Listed below are 8 crystals of four elements with their effective hole mass and band gap, as calculated with r2SCAN in the unnamed plane-wave code. Structural relaxation had been carried out earlier with a different method, PBEsol. The mean atomic mass was not a calculated result. It followed directly from the chemical formula.

```
crystal      structure  mean atomic mass (u)  hole mass (mₑ)  band gap (eV)
Cs2Pt3Se2S2       Fmm2                119.24           1.010          1.662
Al2In4Sb3P3         Cm                 80.95           0.153          0.534
Ag2As2Se3S3         Cm                 69.87           0.371          0.483
Sc2Pb3O5F2      I4/mmm                 69.13           0.885          2.817
MgZn2CdO4           Pm                 41.43           0.704          1.294
AlGa2BP4          P3m1                 37.64           0.321          0.914
Si2GeSnO8         Imm2                 31.29           1.359          3.407
AlGa2BN4          P3m1                 29.16           0.623          3.345
```

The effective hole mass ranged from 0.153 mₑ for Al2In4Sb3P3 to 1.359 mₑ for Si2GeSnO8. The table showed a tendency for crystals of larger effective hole mass to have a larger band gap. The tendency did not hold for Cs2Pt3Se2S2 and AlGa2BN4. With a larger effective hole mass (1.010 mₑ against 0.623 mₑ), Cs2Pt3Se2S2 nevertheless had the smaller band gap of the two (1.662 eV against 3.345 eV). For the 3 crystals that contain aluminium, the mean effective hole mass came to 0.366 mₑ. The remaining crystals averaged 0.866 mₑ.